**Computed ionisation energy, band gap and electron affinity for films that contain silicon**

The table below lists 13 films that contain silicon with their ionisation energy, band gap and electron affinity, all calculated with WC in GPAW 26.7.0. All geometries come from an earlier relaxation with r2SCAN.

\begin{tabular}{lrrrrr}
\hline
crystal & crystal structure & film & ionisation energy (eV) & band gap (eV) & electron affinity (eV) \\
\hline
SnSiO4(010) & P2\_12\_12 & 7.4 Å & 6.84 & 1.551 & 5.3 \\
SiGeO4(100) & Cmmm & 9.2 Å & 7.76 & 2.516 & 5.2 \\
BeSiAs2(110) & I-42d & 7.5 Å & 5.25 & 0.505 & 4.7 \\
SiO2(0001) & P3\_221 & 7.3 Å & 8.20 & 3.894 & 4.3 \\
Al2SiGeO7(010) & Cm & 11.8 Å & 7.06 & 2.982 & 4.1 \\
CdSiTeC(11-20) & R3m & 3.9 Å & 5.34 & 1.415 & 3.9 \\
Mg2Si(110) & antifluorite & 11.2 Å & 3.93 & 0.199 & 3.7 \\
TiSiO4(010) & Pmc2\_1 & 15.3 Å & 6.51 & 3.122 & 3.4 \\
SiGe(010) & Cm & 7.9 Å, H-capped & 4.45 & 1.156 & 3.3 \\
Si4GeSn(010) & Imm2 & 6.0 Å, H-capped & 4.15 & 0.922 & 3.2 \\
HfSiC2(11-20) & P3m1 & 6.7 Å & 3.80 & 1.143 & 2.7 \\
LiSi2N3(110) & Cmc2\_1 & 9.2 Å & 5.44 & 3.643 & 1.8 \\
BaMgSi(100) & P4/nmm & 4.6 Å & 1.99 & 0.412 & 1.6 \\
\hline
\end{tabular}

SnSiO4(010) has the largest electron affinity in the table at 5.3 eV, and BaMgSi(100) the smallest electron affinity at 1.6 eV. There is a tendency for the electron affinity to be larger where the ionisation energy is higher. LiSi2N3(110) has a higher ionisation energy than Mg2Si(110) (5.44 eV vs. 3.93 eV), yet the electron affinity of LiSi2N3(110) is smaller: 1.8 eV vs. 3.7 eV. The trend also fails for SiO2(0001) and SnSiO4(010). For SiO2(0001) the ionisation energy is 8.20 eV, against 6.84 eV for SnSiO4(010), so its ionisation energy is higher. Its electron affinity, however, is smaller: 4.3 eV compared with 5.3 eV. A close match in ionisation energy does not mean a close electron affinity. CdSiTeC(11-20) and LiSi2N3(110) have 5.34 eV and 5.44 eV, but 3.9 eV and 1.8 eV.